Computed electron affinity and ionisation energy of selected films with (010) faces

For 15 films with (010) faces, we calculated the electron affinity and ionisation energy with PBE+D3(BJ), using CP2K, and collect the results in the following table. The crystal structures used here had been relaxed beforehand with PBEsol.

\begin{tabular}{lrrrr}
\hline
crystal & crystal structure & film & electron affinity (eV) & ionisation energy (eV) \\
\hline
GaAlN2(010) & Pmc2\_1 & 10.9 Å & 3.5 & 5.8 \\
AgBi2S3Br(010) & P2\_1/m & 6.0 Å & 4.7 & 5.7 \\
Zn2SeS(010) & Pmc2\_1 & 20.2 Å & 3.9 & 5.7 \\
Al2InP3(010) & Imm2 & 17.8 Å & 4.5 & 5.6 \\
AlInP2(010) & Cm & 10.0 Å & 3.9 & 5.5 \\
AlGaS3(010) & Cm & 7.2 Å & 4.0 & 5.4 \\
AlGaB2N4(010) & Cm & 7.1 Å & 3.2 & 5.3 \\
MgCd3O4(010) & Amm2 & 8.7 Å & 5.3 & 5.3 \\
Ga3AsP2(010) & Cm & 17.5 Å & 4.1 & 5.1 \\
AlGa2As3(010) & Imm2 & 12.1 Å & 4.2 & 5.0 \\
Cu2SnS3(010) & Cc & 17.1 Å & 4.9 & 5.0 \\
InTe(010) & C2/m & 6.7 Å & 4.6 & 4.7 \\
Hg5Te4Se(010) & Cm & 9.1 Å & 3.9 & 4.7 \\
Ge5Sn(010) & Imm2 & 18.5 Å, H-capped & 4.0 & 4.1 \\
Sr3As4(010) & Fdd2 & 13.3 Å & 2.7 & 3.4 \\
\hline
\end{tabular}

For these crystals, the electron affinity and the ionisation energy appear to vary independently of each other. The highest ionisation energy in the table belongs to GaAlN2(010), with 5.8 eV, and the lowest ionisation energy to Sr3As4(010), with 3.4 eV.